## Crystals that contain magnesium: effective electron mass and band gap

Here we look at 11 crystals that contain magnesium. Their effective electron mass and band gap were calculated with MS2 in VASP and are given in the table. The calculations start from structures that had already been relaxed with PBE. The column with the mean atomic mass needs no calculation, since the formula fixes it.

| crystal | structure | electron mass (mₑ) | band gap (eV) | mean atomic mass (u) |
|---|---|---|---|---|
| Mg4MnO5 | R-3m | 1.454 | 1.76 | 23 |
| LiMg6GaO8 | P4/mmm | 0.422 | 2.69 | 22 |
| MgH4BrClO2 | Cm | 0.406 | 5.05 | 20 |
| Mg4SiGeO8 | P3m1 | 0.404 | 4.13 | 23 |
| MgSiN2 | Pna2_1 | 0.341 | 4.29 | 20 |
| Mg5ZnO6 | P2/m | 0.316 | 3.63 | 24 |
| Mg5HgO6 | P2/m | 0.289 | 1.52 | 35 |
| MgZn2CdO4 | Amm2 | 0.181 | 0.76 | 41 |
| MgPbSeS | Pmm2 | 0.130 | 0.41 | 86 |
| Mg2Zn5CdSe8 | R3m | 0.128 | 1.35 | 70 |
| MgZnCd2Te4 | Cm | 0.115 | 1.34 | 103 |

On the whole, the effective electron mass goes down as the mean atomic mass goes up: where the mean atomic mass is higher, the effective electron mass tends to be smaller. Not every pair fits. Mg4MnO5 has a mean atomic mass of 23 u and MgSiN2 one of 20 u, so the mean atomic mass of Mg4MnO5 is higher, but the effective electron mass of Mg4MnO5 is larger: 1.454 mₑ, compared with 0.341 mₑ for MgSiN2. Taking only the 3 crystals that contain cadmium, we get a mean effective electron mass of 0.141 mₑ. The other crystals give 0.470 mₑ. The effective electron mass spans from 0.115 mₑ for MgZnCd2Te4 to 1.454 mₑ for Mg4MnO5.